The following table reports calculated values of the band gaps for 8 crystals that contain arsenic, obtained at the PBEsol+D3(BJ) level in SIESTA 5.4.2. The structures had been optimised beforehand with r2SCAN, a different method from that of the present calculations. The mean atomic mass given in the table is not a calculated result but follows directly from the chemical formula.

```
crystal      structure  band gap (eV)  mean atomic mass (u)
Al2CuAsSe2       I-4m2           0.77                 58.40
Cs3BiAs2F18        P-3           2.92                 45.81
In2CdSnAs3P         Cc           0.00                 89.56
Al4Ga2As3P3         Pm           1.22                 47.09
La4As3N          Pm-3m           0.00                 99.30
AlIn2BAs4           Cm           0.00                 70.89
CsAsF6             R-3           5.52                 40.23
Ga5As4P             Cm           0.79                 67.93
```

The data suggest that the mean atomic mass is generally lower in crystals whose band gap is larger. One departure from the trend concerns Ga5As4P and Al2CuAsSe2. Although the band gap of Ga5As4P is larger, at 0.79 eV compared with 0.77 eV, its mean atomic mass is higher, 67.93 u against 58.40 u.

As is usual for PBEsol+D3(BJ), the calculated band gaps are likely to be smaller than measured values.